Elastic constant C44 and elastic constant C12 for crystals of space group P-3m1

Below are elastic constant C44 and elastic constant C12 for 6 crystals of space group P-3m1. The values were computed with PET-OMat-S, using UPET.

\begin{tabular}{lrr}
\hline
crystal & C44 (GPa) & C12 (GPa) \\
\hline
YScMn2O6 & 92 & 125.38 \\
LaSc2N3 & 104 & 86.99 \\
Ga2PbH2 & 18 & 50.14 \\
FeAuTe2 & 6 & 45.96 \\
ScMn2Sb2 & 12 & 24.32 \\
Hf3Fe6Sn2C & 13 & 20.25 \\
\hline
\end{tabular}

As a tendency, elastic constant C12 is higher in crystals whose elastic constant C44 is higher. Compare Hf3Fe6Sn2C and FeAuTe2: elastic constant C44 13 GPa against 6 GPa, elastic constant C12 20.25 GPa against 45.96 GPa. Here the higher elastic constant C44 comes with an elastic constant C12 that is lower.